We collect here the shear modulus, elastic constant C44 and elastic constant C13 of 7 crystals that contain gallium. SevenNet-l3i5 calculations in SevenNet provide every value.

```
crystal             shear modulus (GPa)  C44 (GPa)  C13 (GPa)
AlGa2Sb3 (P3m1)                    16.9       15.3         18
AlGaSbAs (R3m)                     24.5       21.6         32
GaCu2IN2 (I-4m2)                   26.3       22.4         83
Ga5As2P3 (R3m)                     35.2       31.0         34
Ga3InCd2O8 (R-3m)                  50.1       43.8        104
AlGa3As2P2 (P-4m2)                 35.3       45.6         53
Sr2NbGaO6 (P4/mmm)                 86.1       79.3         93
```

The table shows a tendency for the elastic constant C44 to increase along with the shear modulus. One exception involves Ga3InCd2O8 and AlGa3As2P2. Although Ga3InCd2O8 has the higher shear modulus, with 50.1 GPa against 35.3 GPa, its elastic constant C44 of 43.8 GPa is lower than that of AlGa3As2P2, 45.6 GPa.